# Calculated bulk modulus and Debye temperature of crystals of space group Pm-3m

For 10 crystals of space group Pm-3m, bulk modulus and Debye temperature were computed at the MACE-MPA-0 level using MACE and are summarized in the table.

```json
[
  {"crystal": "Pb4TeS3", "bulk modulus (GPa)": 45, "elastic Debye temperature (K)": 187},
  {"crystal": "MgSn3Se4", "bulk modulus (GPa)": 48, "elastic Debye temperature (K)": 212},
  {"crystal": "Ce3ZrO8", "bulk modulus (GPa)": 188, "elastic Debye temperature (K)": 438},
  {"crystal": "Cd4SeS3", "bulk modulus (GPa)": 68, "elastic Debye temperature (K)": 268},
  {"crystal": "Ge4Te3S", "bulk modulus (GPa)": 54, "elastic Debye temperature (K)": 272},
  {"crystal": "MgCd3O4", "bulk modulus (GPa)": 127, "elastic Debye temperature (K)": 389},
  {"crystal": "Ge", "bulk modulus (GPa)": 63, "elastic Debye temperature (K)": 262},
  {"crystal": "Sc3InC", "bulk modulus (GPa)": 100, "elastic Debye temperature (K)": 521},
  {"crystal": "TiNb3C4", "bulk modulus (GPa)": 312, "elastic Debye temperature (K)": 770},
  {"crystal": "Ge4Se3S", "bulk modulus (GPa)": 63, "elastic Debye temperature (K)": 299}
]
```

Crystals with a higher Debye temperature tend to have a higher bulk modulus. Ge4Te3S deviates from this trend: its Debye temperature (272 K) exceeds that of Ge (262 K), yet its bulk modulus (54 GPa) is lower than that of Ge (63 GPa). Among the listed crystals, bulk modulus is highest for TiNb3C4 (312 GPa) and lowest for Pb4TeS3 (45 GPa).